We calculated the minimum direct gap and mean nearest-neighbour distance of 12 crystals that contain potassium at the PBE+D4 level with CP2K 2026.2. The values are listed in the table below. The mean atomic mass requires no calculation, being determined by the composition of each crystal.

\begin{tabular}{lrrrr}
\hline
crystal & structure & mean atomic mass (u) & minimum direct gap (eV) & mean nearest-neighbour distance (Å) \\
\hline
K2NaGaP2 & Ibam & 38.8 & 1.39 & 2.7908 \\
K4LiGaF8 & C2/m & 27.5 & 4.67 & 2.1630 \\
KMgF3 & cubic perovskite & 24.1 & 7.20 & 2.2004 \\
K4LiAlF8 & C2/m & 24.4 & 5.82 & 2.1117 \\
KCl & CsCl type & 37.3 & 5.19 & 3.2836 \\
KBrO3 & R3m & 33.4 & 3.39 & 1.9486 \\
KNaF2 & R-3m & 25.0 & 5.97 & 2.4797 \\
KAgO & I4/mmm & 54.3 & 1.67 & 2.2829 \\
KF & rock salt & 29.0 & 6.11 & 2.6976 \\
RbKBi2O4 & C2 & 75.8 & 1.75 & 2.3160 \\
K4LiInF8 & C2/m & 30.7 & 3.91 & 2.2466 \\
KLaAl2As2 & Pm & 63.6 & 0.22 & 2.7535 \\
\hline
\end{tabular}

The values of minimum direct gap span the interval between 0.22 eV, for KLaAl2As2, and 7.20 eV, for KMgF3. As a rule, though not in every case, the minimum direct gap is smaller for crystals whose mean atomic mass is higher. The trend does not hold for KCl and K4LiInF8. The mean atomic mass is higher for KCl (37.3 u) than for K4LiInF8 (30.7 u), but the minimum direct gap of KCl, 5.19 eV, is larger than the 3.91 eV of K4LiInF8. KF and K4LiAlF8 also run counter to the trend: although the mean atomic mass of KF is higher (29.0 u compared with 24.4 u), its minimum direct gap, at 6.11 eV, is larger than that of K4LiAlF8, at 5.82 eV. The minimum direct gap falls steadily on going down the group in the series K4LiAlF8 5.82 eV, K4LiGaF8 4.67 eV, K4LiInF8 3.91 eV.